### Table of mean nearest-neighbour distance and band gap for crystals of space group P1

For 9 crystals of space group P1 I have put together the mean nearest-neighbour distance and band gap below. None of these numbers are measured. They come from PBE calculations run in the unnamed code.

| crystal | mean nearest-neighbour distance (Å) | band gap (eV) |
|---|---|---|
| SiGe2Pb | 2.514 | 0.000 |
| ZrHfCN | 2.287 | 0.000 |
| Si2GeSn3C4 | 2.057 | 0.610 |
| YSc2Al2InN6 | 1.993 | 2.426 |
| ZrHfTi2N4O2 | 1.964 | 1.711 |
| V3WO8 | 1.960 | 0.000 |
| Al3Ga2InN6 | 1.930 | 2.232 |
| ZrWO5 | 1.880 | 1.956 |
| SiGeSnO6 | 1.715 | 2.888 |

- The mean nearest-neighbour distance ranges from 1.715 Å for SiGeSnO6 up to 2.514 Å for SiGe2Pb.
- On the whole, the band gap goes down as the mean nearest-neighbour distance goes up: where the mean nearest-neighbour distance is larger, the band gap is mostly smaller.
- Compare Si2GeSn3C4 with V3WO8: the mean nearest-neighbour distance is 2.057 Å for Si2GeSn3C4 and 1.960 Å for V3WO8, so Si2GeSn3C4 has the larger mean nearest-neighbour distance. Even so, its band gap of 0.610 eV is larger than the 0.000 eV of V3WO8.
- With a mean nearest-neighbour distance of 1.964 Å, ZrHfTi2N4O2 is very close to V3WO8 at 1.960 Å. Even so, the band gap of ZrHfTi2N4O2 is 1.711 eV, clearly apart from the 0.000 eV of V3WO8.